The following table gathers 10 point defects in crystals that contain aluminium. For each of them, the maximum gap near the Fermi level and maximum shift of a host atom were obtained by calculation with PBE in VASP.

| crystal | crystal structure | defect | max. gap near the Fermi level (eV) | max. shift of a host atom (Å) |
|---|---|---|---|---|
| AlGa2Sb3 | P3m1 | Al interstitial, cell of 25 atoms | 0.25 | 2.64 |
| Al3GaO6 | R-3 | O vacancy, cell of 39 atoms | 3.69 | 0.91 |
| Al5AgS8 | F-43m | Ag-on-S antisite (next to 1 Ag and 3 Al), cell of 28 atoms | 0.92 | 0.72 |
| Sc2Al3InN6 | Amm2 | N vacancy (site 5 of 6), cell of 23 atoms | 0.77 | 0.67 |
| AlGaIn2N4 | Pm | N vacancy (next to 1 Al), cell of 31 atoms | 1.46 | 0.23 |
| Al2In3Sb4As | Cm | Sb-on-In antisite (site 3 of 3), cell of 30 atoms | 0.29 | 0.17 |
| LuAl3O6 | Cm | O vacancy (site 3 of 6), cell of 29 atoms | 2.44 | 0.17 |
| Al2GaInN4 | I-4 | Ga-on-In antisite, cell of 32 atoms | 1.98 | 0.14 |
| Al3NO3 | R-3m | O vacancy, cell of 27 atoms | 2.22 | 0.13 |
| Al4SbAs3 | R3m | Al interstitial, cell of 33 atoms | 0.22 | 0.13 |

The maximum shift of a host atom and the maximum gap near the Fermi level do not appear to be related in any clear way for these crystals. Among the 3 crystals that contain oxygen, the mean maximum gap near the Fermi level is 2.78 eV. The remaining crystals have a mean of 0.84 eV.